Calculated degree of spin polarisation near the Fermi level, density and volume per atom of crystals of the Cu3Au type

For 9 crystals of the Cu3Au type, the table gives the degree of spin polarisation near the Fermi level, density and volume per atom as calculated with r2SCAN in VASP. Mean atomic masses are obtained from the formulas, independently of any calculation.

| crystal | degree of spin polarisation (%) | mean atomic mass (u) | density (g/cm³) | volume per atom (Å³) |
|---|---|---|---|---|
| Ni3Au | 78.6 | 93.26 | 12.6 | 12.295 |
| Mn3Pb | 70.1 | 93.00 | 8.5 | 18.232 |
| HfCo3 | 93.8 | 88.82 | 11.7 | 12.633 |
| Fe3Sn | 16.2 | 71.56 | 8.5 | 13.995 |
| ErAl3 | 85.9 | 62.05 | 5.6 | 18.470 |
| Fe3Ge | 6.7 | 60.04 | 8.1 | 12.313 |
| MnCo3 | 59.4 | 57.93 | 8.2 | 11.754 |
| AlCo3 | 36.9 | 50.95 | 7.3 | 11.510 |
| Fe3Si | 1.1 | 48.91 | 7.0 | 11.618 |

Crystals with a higher mean atomic mass mostly have a higher degree of spin polarisation near the Fermi level as well. An exception: Ni3Au, with a higher mean atomic mass than HfCo3 (93.26 u against 88.82 u), has a degree of spin polarisation near the Fermi level of 78.6 %, which is lower than the 93.8 % of HfCo3. Of the crystals in the table, 3 contain iron. Their mean degree of spin polarisation near the Fermi level is 8.0 %, against 70.8 % for the remaining ones. The values Fe3Si 1.1 %, Fe3Ge 6.7 %, Fe3Sn 16.2 % show the degree of spin polarisation near the Fermi level rising at every step down the group.